Crystals of space group C2/c: maximum atomic spin moment and volume per atom

For 14 crystals of space group C2/c the table gives maximum atomic spin moment and volume per atom. The numbers were calculated with PBE+U, run in VASP 6.6.1. Mean atomic mass is read off the composition, so it is not a result of the runs.

```
crystal     max. spin moment of an atom (μB)  volume per atom (Å³)  mean atomic mass (u)
CaFeSi2O6                                3.8                 11.72                 24.81
SrMnSi2O6                                4.6                 12.54                 29.47
EuMnSi2O6                                6.7                 12.56                 35.91
VAgGe2O6                                 1.9                 12.57                 40.01
InFeF4                                   4.4                 15.80                 41.11
NaTaMnO5                                 3.0                 13.74                 42.36
Sr3MnNiO6                                3.9                 13.49                 42.95
BaMnInF7                                 4.7                 15.32                 44.01
Gd3Si2ClO8                               6.8                 13.65                 49.38
MnTlGe2O6                                4.0                 13.79                 50.06
FeHgF5                                   4.4                 15.69                 50.20
VAuO4                                    0.0                 17.64                 51.98
Gd3Al2P4                                 7.0                 21.42                 72.18
Tl4CoO3                                  2.6                 24.30                115.56
```

Plot volume per atom against maximum atomic spin moment for this set and you get a scatter without an obvious trend. The largest maximum atomic spin moment belongs to Gd3Al2P4, at 7.0 μB, and the smallest maximum atomic spin moment to VAuO4, at 0.0 μB. The mean maximum atomic spin moment is 5.5 μB for the 4 crystals that contain silicon and 3.6 μB for all the others.